# Calculated band gaps of crystals of space group Pmn2_1

The table covers 10 crystals of space group Pmn2_1. Their band gaps were obtained from calculations with rSCAN in VASP. Structure relaxation was done separately, with PBE, before these calculations. The column for mean atomic mass is derived from the formula alone.

```
crystal  band gap (eV)  mean atomic mass (u)
CdPbSe2           1.24                 119.4
HgSO4             1.88                  49.4
Ge3Sn             0.00                  84.1
VWO4              0.00                  49.8
Si3Sn             0.40                  50.7
Ni2SiGe           0.00                  54.5
CdPbTe2           0.76                 143.7
InAlN2            1.38                  42.5
CdPbS2            1.78                  95.9
NiIrSi2           0.00                  76.8
```

Mean atomic mass and band gap show no consistent trend with respect to each other here.